Here are 11 tellurium-doped crystals, and for each one we've got the change in volume per atom, substitution energy and maximum gap near the Fermi level, computed with PBE using VASP 6.6.1.

| crystal | crystal structure | defect | change in volume (%) | substitution energy (eV) | max. gap near the Fermi level (eV) |
|---|---|---|---|---|---|
| AlP | zinc blende | Te-doped, cell of 32 atoms | 1.80 | 1.511 | 1.3 |
| LaClO | P4/nmm | Te-doped, cell of 24 atoms | 5.34 | 3.843 | 3.0 |
| CuI | wurtzite | Te-doped, cell of 36 atoms | −0.21 | 0.550 | 1.1 |
| MgCl2 | P4_2/mnm | Te-doped, −1% biaxial strain in the (001) plane, cell of 24 atoms | 2.43 | 3.566 | 2.4 |
| Cd4Se3S | P-43m | Te-doped, cell of 32 atoms | 2.04 | 0.382 | 0.5 |
| Cs2LiCl3 | Cmcm | Te-doped, cell of 24 atoms | 4.53 | 3.484 | 3.0 |
| Sn2SeS3 | R-3m | Te-doped, cell of 24 atoms | 2.60 | 0.633 | 0.4 |
| NbCu3Se4 | P-43m | Te-doped, cell of 32 atoms | 0.87 | 0.487 | 1.3 |
| Zn2Cd2HgS5 | R3m | Te-doped, cell of 30 atoms | 2.38 | 0.454 | 0.7 |
| Cs2HfCl6 | Fm-3m | Te-doped, cell of 36 atoms | 2.21 | 3.457 | 2.4 |
| Al2SbAs | P-4m2 | Te-doped, cell of 32 atoms | 1.81 | 0.966 | 0.7 |

Roughly speaking, crystals with a higher substitution energy tend to have a larger maximum gap near the Fermi level too. It doesn't hold for Te-doped Al2SbAs compared with Te-doped NbCu3Se4. Its substitution energy is higher (0.966 eV against 0.487 eV), yet its maximum gap near the Fermi level, at 0.7 eV, is smaller than that of Te-doped NbCu3Se4, at 1.3 eV. Take the 4 crystals that contain chlorine: mean maximum gap near the Fermi level 2.7 eV. The others: mean maximum gap near the Fermi level 0.9 eV.